## Calculated density and mean nearest-neighbour distance of crystals of space group P-6m2 that contain oxygen

All values in the table were calculated with PET-OMat-S in UPET and give the density and mean nearest-neighbour distance of 12 crystals of space group P-6m2 that contain oxygen.

```
crystal    density (g/cm³)  mean nearest-neighbour distance (Å)
SrSn2PbO6              6.6                               2.2601
Ag2SnPbO4              7.2                               2.2048
VAg2PbO4               6.7                               2.1231
GaInBi2O6              7.8                               2.1176
LaAlO3                 4.2                               2.0999
Y2GaInO6               5.6                               2.0836
AlGaAg2O4              6.6                               2.0167
Li2VZnO4               3.8                               1.9287
KCaCO3F                2.5                               1.7873
ZrSiO4                 2.1                               1.7117
HfSiO4                 3.2                               1.7059
TiSiO4                 1.9                               1.6740
```

Among these crystals, SrSn2PbO6 has the largest mean nearest-neighbour distance, at 2.2601 Å, and TiSiO4 the smallest mean nearest-neighbour distance, at 1.6740 Å. The crystals with a higher density mostly also have a larger mean nearest-neighbour distance. Against this tendency, GaInBi2O6 has a higher density than SrSn2PbO6 (7.8 g/cm³ and 6.6 g/cm³) and still a smaller mean nearest-neighbour distance (2.1176 Å and 2.2601 Å). In the series TiSiO4 1.6740 Å, ZrSiO4 1.7117 Å, HfSiO4 1.7059 Å, one element moves down its group, but the mean nearest-neighbour distance does not change in one direction throughout.